Using VASP 6.6.1 at the HSE06 level, the maximum gap near the Fermi level and maximum atomic spin moment were worked out for 10 selenium-doped crystals, as the table shows. Before these calculations, the crystal structures had been relaxed with PBE.

<table>
<tr><th>crystal</th><th>crystal structure</th><th>defect</th><th>max. gap near the Fermi level (eV)</th><th>max. spin moment of an atom (μB)</th></tr>
<tr><td>Li3BrCl2</td><td>P3m1</td><td>Se-doped, cell of 48 atoms</td><td>4.1</td><td>0.52</td></tr>
<tr><td>KBr</td><td>R-3m</td><td>Se-doped, −2.4% biaxial strain in the (111) plane, cell of 32 atoms</td><td>2.8</td><td>0.52</td></tr>
<tr><td>CsCl</td><td>rock salt</td><td>Se-doped, cell of 32 atoms</td><td>2.8</td><td>0.52</td></tr>
<tr><td>CsBr</td><td>I4/mmm</td><td>Se-doped, −1.5% biaxial strain in the (001) plane, cell of 32 atoms</td><td>2.6</td><td>0.51</td></tr>
<tr><td>LaCl3</td><td>P6_3/m</td><td>Se-doped, cell of 24 atoms</td><td>2.6</td><td>0.51</td></tr>
<tr><td>AgI</td><td>I-4m2</td><td>Se-doped, +3% biaxial strain in the (001) plane, cell of 32 atoms</td><td>1.8</td><td>0.27</td></tr>
<tr><td>Si3Ge3N8</td><td>Pm</td><td>Se-doped, cell of 28 atoms</td><td>1.7</td><td>0.27</td></tr>
<tr><td>NaLiCl2O8</td><td>Amm2</td><td>Se-doped, cell of 24 atoms</td><td>5.2</td><td>0.25</td></tr>
<tr><td>Cs2Rb2PCl</td><td>R-3m</td><td>Se-doped, cell of 24 atoms</td><td>0.3</td><td>0.14</td></tr>
<tr><td>BN</td><td>–</td><td>Se-doped, sheet, cell of 32 atoms</td><td>3.3</td><td>0.09</td></tr>
</table>

In this table, the maximum atomic spin moment and the maximum gap near the Fermi level showed no clear relation to each other. Among the 3 crystals that contain caesium, the maximum gap near the Fermi level averaged 1.9 eV, against 3.1 eV among the rest.